**The volume per atom and minimum direct gap of crystals that contain arsenic**

The 14 crystals that contain arsenic in the table below are compared by their volume per atom and minimum direct gap, which were computed with the unnamed code at the HSE06 level. The mean atomic mass in the table is not a result of the calculations, since it follows directly from the chemical formula.

```json
[
  {"crystal": "LuScAs2O8 (I-4m2)", "volume per atom (Å³)": 12.1, "mean atomic mass (u)": 41, "minimum direct gap (eV)": 6.0},
  {"crystal": "SrBiAsO6 (P312)", "volume per atom (Å³)": 14.1, "mean atomic mass (u)": 52, "minimum direct gap (eV)": 3.5},
  {"crystal": "Ba2TaAsO6 (Fm-3m)", "volume per atom (Å³)": 14.2, "mean atomic mass (u)": 63, "minimum direct gap (eV)": 3.4},
  {"crystal": "GaB2SbAs2 (P3m1)", "volume per atom (Å³)": 18.0, "mean atomic mass (u)": 60, "minimum direct gap (eV)": 1.0},
  {"crystal": "AgAsSeS (R3m)", "volume per atom (Å³)": 20.2, "mean atomic mass (u)": 73, "minimum direct gap (eV)": 1.4},
  {"crystal": "AlGa3As3P (Pmm2)", "volume per atom (Å³)": 22.3, "mean atomic mass (u)": 61, "minimum direct gap (eV)": 1.8},
  {"crystal": "Ga3CuAs2Se2 (P-4m2)", "volume per atom (Å³)": 22.6, "mean atomic mass (u)": 73, "minimum direct gap (eV)": 0.9},
  {"crystal": "Ag3AsS4 (Pmn2_1)", "volume per atom (Å³)": 23.1, "mean atomic mass (u)": 66, "minimum direct gap (eV)": 1.7},
  {"crystal": "Ga2In2AsP3 (Pmm2)", "volume per atom (Å³)": 23.6, "mean atomic mass (u)": 67, "minimum direct gap (eV)": 1.4},
  {"crystal": "Ga3AuAs2Se2 (P-4m2)", "volume per atom (Å³)": 23.8, "mean atomic mass (u)": 89, "minimum direct gap (eV)": 0.4},
  {"crystal": "ZnSnAs2 (I-42d)", "volume per atom (Å³)": 25.5, "mean atomic mass (u)": 83, "minimum direct gap (eV)": 0.7},
  {"crystal": "Al2In3As5 (R3m)", "volume per atom (Å³)": 26.2, "mean atomic mass (u)": 77, "minimum direct gap (eV)": 1.0},
  {"crystal": "Al5Ga3Sb4As4 (Cm)", "volume per atom (Å³)": 26.6, "mean atomic mass (u)": 71, "minimum direct gap (eV)": 0.7},
  {"crystal": "In3AgAs2Se2 (P-4m2)", "volume per atom (Å³)": 28.4, "mean atomic mass (u)": 95, "minimum direct gap (eV)": 0.5}
]
```

The minimum direct gap ranges from 0.4 eV for Ga3AuAs2Se2, which has the smallest minimum direct gap, up to 6.0 eV for LuScAs2O8, which has the largest minimum direct gap. Crystals with a larger minimum direct gap tend to have a lower mean atomic mass, although this is a general tendency and not a strict rule. Ag3AsS4 does not follow this trend, however: its minimum direct gap is larger than that of GaB2SbAs2 (1.7 eV against 1.0 eV), yet its mean atomic mass, 66 u, is higher than the 60 u of GaB2SbAs2. This is not the only exception, as the values for Al2In3As5 and Al5Ga3Sb4As4 show too: at 1.0 eV, the minimum direct gap of Al2In3As5 is larger than the 0.7 eV of Al5Ga3Sb4As4, but the mean atomic mass of Al2In3As5, 77 u, is higher than the 71 u of Al5Ga3Sb4As4. Taking only the 3 crystals that contain oxygen, the mean minimum direct gap is 4.3 eV, while for the remaining crystals it is 1.0 eV.